# Calculated minimum direct gaps of crystals of three elements

Calculated values (rVV10, Quantum ESPRESSO 7.5) of the minimum direct gaps are listed for 7 crystals of three elements. The geometries used here come from a relaxation with r2SCAN+D3(BJ). The column of mean atomic mass is derived from the formula alone.

| crystal | mean atomic mass (u) | minimum direct gap (eV) |
|---|---|---|
| ZrGeTe4 (Cmc2_1) | 112.38 | 0.3 |
| Zr2Sn3Se10 (C2/m) | 88.55 | 0.4 |
| Ga2SeS (P-3m1) | 62.62 | 1.2 |
| Pt2SnS6 (P-31m) | 77.91 | 1.3 |
| MoSeS (C2/m) | 68.99 | 1.4 |
| NbS2Cl2 (C2/m) | 45.59 | 1.4 |
| AlB3N4 (C2/m) | 14.43 | 2.9 |

Mean atomic mass and minimum direct gap mostly run opposite: a higher mean atomic mass usually means a smaller minimum direct gap. Counterexample: Pt2SnS6 and Ga2SeS. Mean atomic mass: 77.91 u and 62.62 u. Minimum direct gap: 1.3 eV and 1.2 eV. So Pt2SnS6 has the higher mean atomic mass and yet the larger minimum direct gap. AlB3N4 has the largest minimum direct gap in the table, 2.9 eV, and ZrGeTe4 the smallest, 0.3 eV.